## Films that contain oxygen: ionisation energy, band gap and electron affinity

Listed below are the ionisation energy, band gap and electron affinity of 12 films that contain oxygen. All values were obtained from LDA calculations in VASP. The calculations used crystal structures that had been relaxed with HSE06.

```
crystal	crystal structure	film	ionisation energy (eV)	band gap (eV)	electron affinity (eV)
K2Ge2Pb2O7(10-10)	P-3	10.0 Å	4.9	2.39	2.56
AlCuO2(10-10)	P6_3/mmc	12.3 Å	5.2	1.51	3.70
CaSnO3(10-11)	R-3	9.1 Å	5.4	2.20	3.15
CaO2(010)	C2/c	3.5 Å	5.4	2.77	2.64
Zn2GaNO2(100)	Cmc2_1	14.4 Å	5.9	1.31	4.61
TeO2(100)	P4_12_12	7.3 Å	6.1	3.04	3.03
SrW2O6(010)	C2/m	13.2 Å	6.3	1.39	4.91
HfGeO4(101)	I4_1/a	13.2 Å	6.5	3.43	3.08
SiGeN2O(010)	Cc	8.5 Å	6.8	2.39	4.42
Ga2O3(010)	Pbcn	10.0 Å	7.0	1.03	5.96
HfO2(100)	P2_1/c	15.1 Å	7.6	3.62	3.96
ZnMoO4(110)	P2/c	10.8 Å	8.4	2.52	5.86
```

For most pairs of crystals in the table, the one with the higher ionisation energy also has the larger electron affinity. Although the ionisation energy of TeO2(100) (6.1 eV) is higher than that of AlCuO2(10-10) (5.2 eV), the electron affinity of TeO2(100) (3.03 eV) is smaller than that of AlCuO2(10-10) (3.70 eV). Among the listed crystals, the ionisation energy is highest for ZnMoO4(110) (8.4 eV) and lowest for K2Ge2Pb2O7(10-10) (4.9 eV).